## Electron affinity, minimum direct gap and ionisation energy computed for films that contain chlorine

Using VASP 6.6.1 at the LDA level, we obtain the electron affinity, minimum direct gap and ionisation energy for 10 films that contain chlorine. The table below summarizes them. All structures enter these calculations after a prior relaxation with r2SCAN.

<table>
<tr><th>crystal</th><th>crystal structure</th><th>film</th><th>electron affinity (eV)</th><th>minimum direct gap (eV)</th><th>ionisation energy (eV)</th></tr>
<tr><td>NaAgCl2(001)</td><td>–</td><td>11 Å, Na at the surface</td><td>3.44</td><td>2.97</td><td>5.01</td></tr>
<tr><td>CuAgCl2(001)</td><td>–</td><td>11 Å, Cu at the surface</td><td>5.27</td><td>0.85</td><td>5.61</td></tr>
<tr><td>CsAgCl2(001)</td><td>Cmcm</td><td>5.5 Å</td><td>3.03</td><td>2.70</td><td>5.74</td></tr>
<tr><td>KCl(110)</td><td>CsCl type</td><td>10.6 Å</td><td>1.65</td><td>4.13</td><td>5.79</td></tr>
<tr><td>LiAgCl2(10-10)</td><td>R-3m</td><td>5.4 Å</td><td>3.98</td><td>2.22</td><td>6.20</td></tr>
<tr><td>RbCl(001)</td><td>rock salt</td><td>16.7 Å</td><td>1.73</td><td>4.50</td><td>6.24</td></tr>
<tr><td>RbK2Cl3(010)</td><td>Immm</td><td>6.4 Å</td><td>1.61</td><td>4.71</td><td>6.32</td></tr>
<tr><td>Rb2TeCl6(111)</td><td>Fm-3m</td><td>18.3 Å</td><td>3.85</td><td>2.58</td><td>6.34</td></tr>
<tr><td>Rb2PdCl6(111)</td><td>Fm-3m</td><td>22.8 Å</td><td>5.68</td><td>1.19</td><td>6.85</td></tr>
<tr><td>YClO(100)</td><td>P4/nmm</td><td>7.7 Å</td><td>2.48</td><td>4.58</td><td>6.93</td></tr>
</table>

As a rule, though not without exception, the crystals with the larger electron affinity show the smaller minimum direct gap. One exception concerns YClO(100) and KCl(110): YClO(100) has the larger electron affinity, 2.48 eV compared with 1.65 eV, but its minimum direct gap, 4.58 eV, is larger than the 4.13 eV of KCl(110). For the minimum direct gap, RbK2Cl3(010) marks the upper end of the table at 4.71 eV, and CuAgCl2(001) marks the lower end at 0.85 eV. The mean minimum direct gap is 2.19 eV among the 4 crystals that contain silver and 3.62 eV among the others.